## Calculated values of defect formation energy and maximum gap near the Fermi level, tellurium vacancies

For 13 tellurium vacancies, the defect formation energy and maximum gap near the Fermi level were calculated with PBEsol in GPAW. The results are given below.

```
crystal	crystal structure	defect	defect formation energy (eV)	max. gap near the Fermi level (eV)
ScBiTe2Se	–	Te vacancy (next to 1 Bi and 2 Sc), sheet, cell of 19 atoms	2.031	0.21
Cd3Hg3Te4Se2	Cm	Te vacancy (next to 3 Cd and 1 Hg), cell of 23 atoms	1.885	0.22
ScBiSb2Te6	–	Te vacancy (site 4 of 6), sheet, cell of 19 atoms	1.924	0.24
Sb4Te5Se	–	Te vacancy (site 2 of 3), sheet, cell of 19 atoms	1.216	0.25
Bi2Sb2Te5Se	–	Te vacancy (next to 2 Bi and 1 Sb), sheet, cell of 19 atoms	1.175	0.34
Zn3Cd3Te5Se	P3m1	Te vacancy (site 4 of 5), cell of 35 atoms	2.185	0.37
Cd3TeSe2	P3m1	Te vacancy (site 2 of 2), cell of 35 atoms	2.332	0.39
GaInTe2	–	Te vacancy (next to 3 Ga), sheet, cell of 35 atoms	2.735	0.49
Zn5HgTe6	P3m1	Te vacancy (site 4 of 6), cell of 35 atoms	1.488	0.67
Cd2TeSe	P-4m2	Te vacancy, +2% biaxial strain in the (001) plane, cell of 31 atoms	2.504	0.97
CsGaTe2	C2/c	Te vacancy (site 5 of 5), cell of 31 atoms	2.201	1.05
ZnTe	I-4m2	Te vacancy, +1.5% biaxial strain in the (001) plane, cell of 31 atoms	2.426	1.47
MgTe	wurtzite	Te vacancy, cell of 35 atoms	3.420	1.56
```

The largest and smallest values of maximum gap near the Fermi level are found for the Te vacancy in MgTe (1.56 eV) and the Te vacancy in ScBiTe2Se (0.21 eV) respectively. Ranked by defect formation energy, the crystals largely follow the same ranking in maximum gap near the Fermi level, but the match is not exact.

One exception is the Te vacancy in ScBiTe2Se compared with the Te vacancy in Bi2Sb2Te5Se. Its defect formation energy of 2.031 eV exceeds the 1.175 eV of the Te vacancy in Bi2Sb2Te5Se, while its maximum gap near the Fermi level of 0.21 eV is smaller than the 0.34 eV of the Te vacancy in Bi2Sb2Te5Se. The comparison of the Te vacancy in Zn3Cd3Te5Se with the Te vacancy in Zn5HgTe6 gives another exception. Although the Te vacancy in Zn3Cd3Te5Se has a higher defect formation energy (2.185 eV versus 1.488 eV), its maximum gap near the Fermi level is smaller: 0.37 eV against 0.67 eV for the Te vacancy in Zn5HgTe6. Splitting the table, the 7 crystals that contain selenium give a mean maximum gap near the Fermi level of 0.39 eV and the others a mean of 0.91 eV. The defect formation energy is almost equal for the Te vacancy in Zn3Cd3Te5Se and the Te vacancy in CsGaTe2, at 2.185 eV and 2.201 eV. Their maximum gap near the Fermi level differs clearly, with 0.37 eV against 1.05 eV.

The energies refer to neutral defects and to exchange of atoms with the pure elements.